# Table of computed density and mean nearest-neighbour distance for crystals of space group F-43m

Below we give the density and mean nearest-neighbour distance for 6 crystals of space group F-43m, as calculated with LDA+U in VASP. The mean atomic mass column reflects the composition only and is not a result of the calculations.

```
crystal   density (g/cm³)  mean atomic mass (u)  mean nearest-neighbour distance (Å)
TaPbSbO6             8.35                    67                                 2.05
CaTaSbO6             6.18                    49                                 2.04
NaVAgF6              3.51                    33                                 2.01
TaCdSbO6             7.22                    57                                 2.03
TaZnSbO6             6.64                    52                                 2.02
SrTaSbO6             6.74                    54                                 2.05
```

The mean nearest-neighbour distance and the mean atomic mass follow a common trend: where the mean nearest-neighbour distance is larger, the mean atomic mass is usually higher too. The trend does not hold for CaTaSbO6 and TaCdSbO6. Although the mean nearest-neighbour distance of CaTaSbO6 is larger (2.04 Å against 2.03 Å), its mean atomic mass is lower (49 u against 57 u).